**Computed ionisation energy, minimum direct gap and electron affinity across films that contain gallium**

Below are 8 films that contain gallium with their ionisation energy, minimum direct gap and electron affinity, as calculated in CP2K with PBE. The structures used here come from an earlier relaxation with PBEsol.

```
crystal           crystal structure                   film  ionisation energy (eV)  minimum direct gap (eV)  electron affinity (eV)
ZnGa2S4(101)                      –  9 Å, S at the surface                    6.26                     2.11                    4.15
AlGaPN(11-20)                  P3m1                  3.5 Å                    5.72                     2.51                    3.21
GaAlP2(11-20)                   R3m                  9.6 Å                    5.64                     1.47                    4.65
Al2GaInN4(11-20)               P3m1                  8.1 Å                    5.46                     1.37                    4.09
GaAgTe2(110)                  I-42d                  6.7 Å                    4.93                     0.98                    4.12
GaIn2As3(100)                  Imm2                  8.4 Å                    4.88                     0.98                    3.90
GaIn4As4P(010)                 Imm2                  8.4 Å                    4.77                     0.81                    3.96
Sc2GaN3(10-10)                P-3m1                 10.8 Å                    4.30                     1.28                    3.21
```

- On the whole, the minimum direct gap and the ionisation energy go up together: a larger minimum direct gap tends to come with a higher ionisation energy.
- The trend breaks for Sc2GaN3(10-10) and GaAgTe2(110). Sc2GaN3(10-10) has a minimum direct gap of 1.28 eV and GaAgTe2(110) one of 0.98 eV, yet the ionisation energy is 4.30 eV for Sc2GaN3(10-10) and 4.93 eV for GaAgTe2(110), so lower for Sc2GaN3(10-10).
- Of all crystals in the table, ZnGa2S4(101) has the highest ionisation energy (6.26 eV) and Sc2GaN3(10-10) the lowest ionisation energy (4.30 eV).
- If we split the table, the 3 crystals that contain aluminium average 5.61 eV in ionisation energy, and the remaining ones 5.03 eV.